**Distance to the site's neighbours and change in volume per atom of point defects in crystals that contain phosphorus, a worked exercise**

For this exercise we take 14 point defects in crystals that contain phosphorus and tabulate their distance to the site's neighbours and change in volume per atom. Every value was calculated with MACE-MPA-0, using MACE 0.3.16.

```
crystal,crystal structure,defect,mean distance to neighbours (Å),change in volume (%)
B2PN,Cm,"Si-doped, cell of 32 atoms",1.966,4.6
Al2PN,R3m,"Pb-doped, cell of 28 atoms",2.287,2.8
TaP,WC type,"12.5% Te, −1.2% biaxial strain in the (0001) plane",2.653,2.8
Ga2AsP,R3m,14.3% Te,2.679,1.8
Al3B2AsP4,R3m,"O-doped, cell of 40 atoms",2.264,1.4
GaAlP2,P3m1,"In-doped, cell of 36 atoms",2.532,1.3
NbCrP,Pnma,12.5% Zr,2.837,1.3
BP,wurtzite,"Se-doped, cell of 36 atoms",2.079,1.0
TaNbP2,Cm,5.56% Ge,2.571,0.9
LaFe4P12,Im-3,"As-doped, cell of 34 atoms",2.363,0.8
Ga4InAs4P,Cm,25% Zn,2.449,0.4
Ga2In2As3P,R3m,"Se-doped, cell of 32 atoms",2.687,0.1
B6P5N,Cm,6.67% S,1.970,-0.1
Al7Sb2P5,R3m,"Ru-doped, cell of 42 atoms",2.323,-0.4
```

No clear tendency links the changes in volume per atom to the distances to the site's neighbours of these crystals. The 4 crystals that contain boron have a mean distance to the site's neighbours of 2.070 Å, while the others average 2.538 Å. The distance to the site's neighbours is largest for NbCrP with 12.5% Zr (2.837 Å) and smallest for Si-doped B2PN (1.966 Å).